Below, 12 point defects in crystals that contain cadmium are listed together with their maximum atomic spin moment, distance to the site's neighbours and maximum gap near the Fermi level. All values were computed in the unnamed code with PBEsol.

| crystal | crystal structure | defect | max. spin moment of an atom (μB) | mean distance to neighbours (Å) | max. gap near the Fermi level (eV) |
|---|---|---|---|---|---|
| MnCdTeSe | Cm | Sb-doped, cell of 32 atoms | 4.0 | 2.70 | 0.26 |
| MgZnCdO3 | P3m1 | N-doped, cell of 36 atoms | 0.5 | 2.10 | 0.26 |
| CsGdCdTe3 | Cmcm | Sb-doped, cell of 36 atoms | 6.9 | 3.00 | 0.41 |
| CdTe | wurtzite | Mn-doped, cell of 36 atoms | 4.3 | 2.69 | 0.63 |
| CdSiN2 | Pna2_1 | C-doped, cell of 32 atoms | 0.3 | 1.84 | 1.09 |
| Ga2CdS4 | I-4 | P-doped, cell of 35 atoms | 0.3 | 2.38 | 1.21 |
| Ga4CdO7 | C2/c | Hg-doped, cell of 24 atoms | 0.3 | 2.17 | 1.36 |
| Mg2CdSe3 | Cc | P-doped, cell of 36 atoms | 0.3 | 2.52 | 1.47 |
| CdF2 | I4/mmm | 4.17% O, −1.2% biaxial strain in the (001) plane | 0.7 | 2.30 | 1.75 |
| MgCdSn2O6 | R3 | Al-doped, cell of 40 atoms | 0.1 | 1.96 | 1.81 |
| CdHClO | P6_3mc | N-doped, cell of 32 atoms | 0.2 | 1.04 | 1.83 |
| Cd2SiGeO6 | R3 | Ga-doped, cell of 40 atoms | 0.1 | 1.99 | 1.89 |

A larger maximum atomic spin moment is, for most entries, accompanied by a larger distance to the site's neighbours. One exception concerns N-doped MgZnCdO3 and P-doped Ga2CdS4. The maximum atomic spin moment is larger for N-doped MgZnCdO3 (0.5 μB) than for P-doped Ga2CdS4 (0.3 μB), whereas the distance to the site's neighbours is smaller for N-doped MgZnCdO3 (2.10 Å) than for P-doped Ga2CdS4 (2.38 Å). Among the entries, 3 crystals contain tellurium. Their mean maximum atomic spin moment is 5.1 μB, against 0.3 μB for the rest of the table.